Calculated minimum direct gaps for crystals of two elements

The minimum direct gaps of 7 crystals of two elements follow. They were calculated with Quantum ESPRESSO, using TPSS. The atomic positions and cells were relaxed with HSE06 before this step. The mass column needs no calculation. The formula fixes it.

```
crystal    structure  minimum direct gap (eV)  mean atomic mass (u)
ZnS      zinc blende                     2.27                    49
ZnS           P6_3mc                     2.29                    49
ZnS         wurtzite                     2.35                    49
La2O3          P-3m1                     4.15                    65
SiO2        P4_12_12                     6.16                    20
Al2O3           R-3c                     6.60                    20
BN          wurtzite                     8.64                    12
```

BN has the largest minimum direct gap in the table, 8.64 eV. ZnS (zinc blende) has the smallest minimum direct gap, 2.27 eV. As a rule, the mean atomic mass is lower where the minimum direct gap is larger. The rule is not strict. Compare La2O3 and ZnS (zinc blende). The minimum direct gap of La2O3 is larger: 4.15 eV against 2.27 eV. But its mean atomic mass is higher: 65 u against 49 u. For the 3 crystals that contain sulfur, the minimum direct gap averages 2.30 eV. The remaining crystals average 6.39 eV.